The lattice parameter b and lattice parameter a of crystals of space group P2/m that contain tellurium from calculation

We calculated the lattice parameter b and lattice parameter a of 7 crystals of space group P2/m that contain tellurium with MACE-MPA-0+D3(BJ) in MACE and list the results below. The mean atomic mass requires no calculation, since the formula alone fixes it.

```
crystal         b (Å)  a (Å)  mean atomic mass (u)
LiInBi8Te14     4.349   7.50                149.17
LiInBi4Sb4Te14  4.298   7.46                134.63
Bi4Te4SeS       4.254   7.37                145.74
Sb4Te4SeS       4.172   7.23                110.85
ScSbTe3         4.117   7.21                109.90
As4Te4SeS       3.934   6.82                 92.11
HfTeSe          3.798   6.46                128.35
```

Sorted by lattice parameter a, the crystals appear in exactly the same order as sorted by lattice parameter b.